For 12 crystals that contain lithium, the elastic constant C12 and shear modulus were calculated at the PBEsol level using GPAW 26.7.0. The results are collected in the following table.

| crystal | structure | C12 (GPa) | shear modulus (GPa) |
|---|---|---|---|
| NaLi3 | Fm-3m | 11 | 3.75 |
| K2LiInCl6 | P4/mmm | 13 | 7.95 |
| LiInTl2Cl6 | P4/mmm | 14 | 11.57 |
| RbLiS | P6_3/mmc | 17 | 19.14 |
| CaLiAs | P-6m2 | 33 | 28.33 |
| Li3P | Fm-3m | 34 | 38.68 |
| Li2CdAg | F-43m | 48 | 13.33 |
| LiInAg2 | Heusler | 73 | 21.18 |
| LiAg2Ge | Heusler | 77 | 27.57 |
| Li2ZnIr | F-43m | 87 | 35.11 |
| LiGa2Co | Heusler | 102 | 59.07 |
| LiPd2Sb | Heusler | 116 | 32.56 |

The highest shear modulus in the table belongs to LiGa2Co, with 59.07 GPa. The lowest belongs to NaLi3, with 3.75 GPa. A higher shear modulus mostly goes with a higher elastic constant C12 in this table. The trend does not hold for every pair. Li3P has the higher shear modulus (38.68 GPa against 27.57 GPa), yet its elastic constant C12 is lower than that of LiAg2Ge (34 GPa against 77 GPa). Split the table into the 3 crystals that contain indium and the rest. The mean shear modulus is 13.57 GPa for the first group and 28.62 GPa for the second.